Using Quantum ESPRESSO with PBE, we obtained the surface energy, net spin moment per atom and density of states near the Fermi level of 8 films with (100) faces, listed below.

| crystal | crystal structure | film | surface energy (J/m²) | net moment per atom (μB) | DOS within 0.2 eV of the Fermi level (states/eV per atom) |
|---|---|---|---|---|---|
| MnFeNi2(100) | I-4m2 | 7.1 Å | 2.1 | 1.974 | 0.98 |
| VO2(100) | P4_2/mnm | 4.6 Å | 0.6 | 0.333 | 0.42 |
| FeNi3(100) | I4/mmm | 7.1 Å | 2.3 | 1.249 | 1.15 |
| LiNiO2(100) | C2/m | 7.2 Å | 0.9 | 0.250 | 0.38 |
| VCoCu(100) | I4mm | 7.5 Å | 2.5 | 0.263 | 1.10 |
| Fe2Co(100) | Fmmm | 4.3 Å | 2.6 | 2.509 | 1.34 |
| Fe3Ni2(100) | C2/m | 17.4 Å | 2.1 | 1.876 | 1.03 |
| YMnAs2(100) | P4/nmm | 5.8 Å | 1.2 | 0.559 | 0.62 |

The surface energy and the density of states near the Fermi level broadly rise together: where the surface energy is higher, the density of states near the Fermi level is mostly higher. For LiNiO2(100) and VO2(100) the pattern is reversed: LiNiO2(100) leads in surface energy (0.9 J/m² against 0.6 J/m²), yet its density of states near the Fermi level is lower (0.38 states/eV per atom against 0.42 states/eV per atom).

At the two ends of the density of states near the Fermi level range sit Fe2Co(100), with 1.34 states/eV per atom, and LiNiO2(100), with 0.38 states/eV per atom. The 4 crystals that contain iron have a mean density of states near the Fermi level of 1.12 states/eV per atom, compared with 0.63 states/eV per atom for the rest.